In the table that follows, 6 films that contain fluorine are listed together with their ionisation energy and band gap. These values were not measured but calculated, with LDA in CP2K. All structures used here had first been relaxed with PBE.

| crystal | crystal structure | film | ionisation energy (eV) | band gap (eV) |
|---|---|---|---|---|
| MgZnF4(100) | P-42_1m | 9.5 Å | 9.36 | 4.3 |
| CaZnF4(001) | I4_1/a | 8.4 Å | 8.68 | 4.8 |
| CsRbGeF6(110) | F-43m | 6.4 Å | 8.29 | 5.9 |
| LaOF(110) | half-Heusler | 10.2 Å | 5.02 | 3.9 |
| Na4H3F(110) | P4/mmm | 7.2 Å | 4.58 | 3.3 |
| K2MgMnF6(110) | C2/m | 9.3 Å | 4.03 | 2.2 |

- Among the crystals of the table, MgZnF4(100) had the highest ionisation energy, at 9.36 eV, and K2MgMnF6(110) the lowest, at 4.03 eV.
- In most cases, a crystal with a higher ionisation energy than another also had a larger band gap.
- An exception was found in MgZnF4(100) and CsRbGeF6(110). Although the ionisation energy was higher for MgZnF4(100) (9.36 eV) than for CsRbGeF6(110) (8.29 eV), the band gap of MgZnF4(100) was smaller: 4.3 eV against 5.9 eV.